Below are the transverse speed of sound and volume per atom for 6 crystals of space group I4/mmm that contain nitrogen. All values are my own calculations, done with PBE in Quantum ESPRESSO 7.5.

| crystal | transverse speed of sound (km/s) | volume per atom (Å³) |
|---|---|---|
| Sc2AlN3 | 6.1 | 10.6 |
| Sc4AlN5 | 6.1 | 11.0 |
| YSc2N3 | 5.3 | 12.7 |
| Sc2GaN3 | 5.2 | 11.0 |
| Sc2InN3 | 4.6 | 12.0 |
| YSc2InN4 | 4.5 | 12.8 |

Down one group, with everything else fixed, the transverse speed of sound goes down step by step: Sc2AlN3 6.1 km/s, Sc2GaN3 5.2 km/s, Sc2InN3 4.6 km/s. On the whole, the transverse speed of sound is lower where the volume per atom is larger. One pair that does not fit is YSc2N3 (volume per atom 12.7 Å³, transverse speed of sound 5.3 km/s) and Sc2GaN3 (volume per atom 11.0 Å³, transverse speed of sound 5.2 km/s). The volume per atom of YSc2N3 is larger, and still its transverse speed of sound is higher.